## Ionisation energy and layer spacing calculated for sheets that contain tellurium

The table contains 9 sheets that contain tellurium together with their ionisation energy and layer spacing, which were calculated with rev-vdW-DF2 in VASP 6.6.1.

| crystal | form | ionisation energy (eV) | layer spacing (Å) |
|---|---|---|---|
| Sn2TeSe | 2 layers | 4.423 | 6.06 |
| WTe2 | turned 180°, Te over W | 4.866 | 7.05 |
| VTe2 | parallel, Te over Te | 5.245 | 7.56 |
| MoTe2 | turned 180°, Te over Te | 5.101 | 7.77 |
| GaTe | 3 layers | 4.928 | 8.40 |
| Sb2Te2Se | 2 layers | 5.043 | 10.01 |
| Sn4TeSe2S | 2 layers | 4.268 | 11.64 |
| GeBi2Te4 | 2 layers | 5.038 | 13.87 |
| SnSb2Te4 | 2 layers | 4.865 | 13.89 |

Within this set of crystals, ionisation energy and layer spacing showed no clear connection. SnSb2Te4 came out with the largest layer spacing, 13.89 Å, and Sn2TeSe with the smallest layer spacing, 6.06 Å. With an ionisation energy of 4.866 eV, WTe2 was almost level with SnSb2Te4, which had 4.865 eV. The layer spacing of the two, however, was 7.05 Å and 13.89 Å, a clear difference.